## Crystals that contain aluminium and their density and elastic constant C13

Here we have 8 crystals that contain aluminium, and for each one the table lists the density and elastic constant C13, which we calculated with MACE-MPA-0 in MACE 0.3.16.

```
crystal,structure,density (g/cm³),C13 (GPa)
Al3Ga4InSb8,P3m1,4.923,26.7
Al2CoAg,P4/mmm,6.641,122.7
Mn2AlGaPb2,P4mm,8.585,24.7
ScAlIn2O6,R3,5.660,102.0
Al5P3N2,R3m,2.586,75.8
SrAlInO4,R3m,5.024,102.0
Al4InN5,R-3m,5.220,83.3
Sc2AlGa3P6,P31m,3.112,56.2
```

So here the elastic constant C13 doesn't follow the density in any obvious way. The 3 crystals that contain gallium have a mean elastic constant C13 of 35.9 GPa, and the rest have one of 97.2 GPa.